## Worked example: density of states near the Fermi level and lattice parameter a of crystals of space group P-6m2 that contain oxygen

We look at 7 crystals of space group P-6m2 that contain oxygen. The table gives their density of states near the Fermi level and lattice parameter a. The values were calculated in GPAW 26.7.0 with PBE+D3(BJ).

| crystal | DOS within 0.2 eV of the Fermi level (states/eV per atom) | a (Å) |
|---|---|---|
| WMoS2O2 | 0.1 | 2.9701 |
| VWO4 | 0.3 | 2.7917 |
| NbWO4 | 0.4 | 2.8875 |
| VInSe2O2 | 0.4 | 2.8409 |
| NbVO4 | 0.5 | 2.8620 |
| TaWO4 | 0.5 | 2.8937 |
| IrWO4 | 1.0 | 2.8770 |

Sort the crystals by density of states near the Fermi level. The lattice parameter a then rises and falls without a clear trend. Going down the group in VWO4 2.7917 Å, NbWO4 2.8875 Å, TaWO4 2.8937 Å, the lattice parameter a rises step by step.